Table of maximum atomic spin moment and mean nearest-neighbour distance for crystals that contain molybdenum

Below are 17 crystals that contain molybdenum. For each one the maximum atomic spin moment and mean nearest-neighbour distance were calculated with PBEsol, using GPAW.

```
crystal	max. spin moment of an atom (μB)	mean nearest-neighbour distance (Å)
Hf2NbMoO8 (Amm2)	1.52	2.0939
Ba2FeMoO6 (Fm-3m)	3.66	2.1359
FeIr2MoB2 (Pmn2_1)	2.17	2.2349
InMo4S8 (F-43m)	0.14	2.3704
V3MoSe8 (C2/m)	1.13	2.4622
MnCoMo2Ge2 (P3m1)	2.62	2.5040
VMoSi (half-Heusler)	1.04	2.5210
MnMo (P4/mmm)	0.87	2.5673
Ti2Cu5AgMo2 (P4mm)	0.19	2.5753
MgFeCuMo (P4mm)	2.39	2.5805
CoMo (WC type)	0.45	2.5892
K2MoCl6 (Fm-3m)	1.56	2.6000
TiV3Mo8 (P-4m2)	0.57	2.7017
MoTe2 (Pa-3)	1.62	2.7456
In4Mo (Immm)	0.97	2.7638
Ag3Mo (Fm-3m)	0.51	2.7696
In6FeMo (C2/m)	2.40	2.8792
```

Of all the crystals, Ba2FeMoO6 has the largest maximum atomic spin moment. It is 3.66 μB. At the other end stands InMo4S8, with 0.14 μB. There is no clear connection between the maximum atomic spin moment and the mean nearest-neighbour distance in these data.